Listed here are 6 crystals with the zinc-blende structure with their lattice parameters a, calculated with Tersoff in LAMMPS. The column for mean atomic mass is derived from the formula alone.

```
crystal  mean atomic mass (u)  a (Å)
GaAs                       72  5.653
SiGe                       50  5.542
ZnO                        41  4.552
GaN                        42  4.499
SiC                        20  4.359
BeO                        13  3.900
```

GaAs has the largest lattice parameter a, at 5.653 Å, and BeO the smallest, at 3.900 Å. In general, a larger lattice parameter a goes with a higher mean atomic mass, with some exceptions. ZnO and GaN go against this tendency. The lattice parameter a of ZnO is larger (4.552 Å against 4.499 Å), yet its mean atomic mass is lower (41 u against 42 u).